# Band gap, effective hole mass and energy above the bulk calculated for single layers that contain sulfur

For 6 single layers that contain sulfur we calculated the band gap, effective hole mass and energy above the bulk with optB88-vdW, using CP2K. The results are collected in the table below.

```
crystal     band gap (eV)  hole mass (mₑ)  energy above the bulk (J/m²)
GeSb2Te2S2            0.4            0.86                           0.7
HfPtSe2S2             0.6            0.33                           0.4
Hf3Se5S               0.8            0.20                           0.4
Sb2S3                 0.8            0.87                           0.4
Hf2SnS6               1.1            0.43                           0.4
W2Se3S                1.6            0.46                           0.4
```

Crystals with a higher energy above the bulk generally have a smaller band gap.